## The density of states near the Fermi level and work function of films that contain ruthenium

For 16 films that contain ruthenium, the density of states near the Fermi level and work function were calculated with r2SCAN using the unnamed code, and the results are collected in the following table. Before these calculations, all structures were relaxed with PBE.

| crystal | crystal structure | film | DOS within 0.2 eV of the Fermi level (states/eV per atom) | work function (eV) |
|---|---|---|---|---|
| Zr3VRu3Si2(10-10) | P-62m | 5.7 Å | 0.964 | 3.6 |
| Zr3RuW2Si3(010) | Amm2 | 18.3 Å | 0.605 | 3.9 |
| Ti3Ta3Cu2Ru4(10-10) | P-3m1 | 11.4 Å | 0.637 | 3.9 |
| VRuN(100) | I-4m2 | 10.1 Å | 0.648 | 4.2 |
| TiNbAl2Ru4(10-10) | R-3m | 6.3 Å | 0.629 | 4.2 |
| Fe7Ru2C3(100) | – | 8 Å, Ru at the surface | 0.614 | 4.2 |
| SrRuO3(001) | Pnma | 11.2 Å | 0.247 | 4.3 |
| Ru4Si2GeSn(100) | – | 10 Å, Sn at the surface | 0.696 | 4.4 |
| FeCo5Ru(100) | – | 8 Å, Ru at the surface | 0.785 | 4.5 |
| CoNiRuGe6(11-20) | P3m1 | 8.1 Å | 0.575 | 4.7 |
| RuBiO3(11-20) | R3c | 11.6 Å | 0.594 | 4.8 |
| Fe2NiRu(110) | P4/mmm | 4.2 Å | 0.785 | 4.8 |
| NiRu3(110) | Cmc2_1 | 9.0 Å | 1.391 | 4.8 |
| Al5NiPt2Ru2(110) | P4mm | 4.4 Å | 0.651 | 4.9 |
| Ru2SbP(100) | Pmn2_1 | 6.3 Å | 0.490 | 4.9 |
| Fe3Ni5Ru2(101) | – | 10 Å, Ru at the surface | 0.679 | 5.2 |

With 5.2 eV, Fe3Ni5Ru2(101) shows the largest work function of the set, whereas Zr3VRu3Si2(10-10), at 3.6 eV, shows the smallest work function. Comparing density of states near the Fermi level with work function across the table reveals no clear pattern. A mean work function of 4.9 eV is found for the 5 crystals that contain nickel, compared with 4.3 eV for the others.